We calculated the minimum direct gaps of 9 crystals of space group Cm. The method was revPBE, and the program was SIESTA 5.4.2. The geometries used here come from an earlier relaxation with PBEsol. The mean atomic mass is given for reference. It is obtained from the formula, not from the calculations. Some of these crystals exist only on paper. Calculations of this kind do not show whether all of them can be made.

```
crystal        mean atomic mass (u)  minimum direct gap (eV)
Al2SiGeO7                      24.2                    3.691
Ti3GeO8                        28.7                    2.622
Ga2SiGeO7                      32.0                    3.199
AlGa2N3                        34.7                    2.742
In2SiGeO7                      40.2                    2.564
La3Al3N2O6                     44.4                    2.704
Y2Sc2InN5                      45.3                    1.492
Al2GaIn3As3P3                  65.5                    1.255
CsRbGa6                        79.6                    0.584
```

Of all crystals listed, Al2SiGeO7 has the largest minimum direct gap (3.691 eV). CsRbGa6 has the smallest minimum direct gap (0.584 eV). The mean atomic mass generally decreases with increasing minimum direct gap. This holds for most, though not necessarily all, of the crystals. The trend does not hold for AlGa2N3 and Ti3GeO8. AlGa2N3 has a larger minimum direct gap than Ti3GeO8 (2.742 eV and 2.622 eV). Its mean atomic mass of 34.7 u is still higher than the 28.7 u of Ti3GeO8.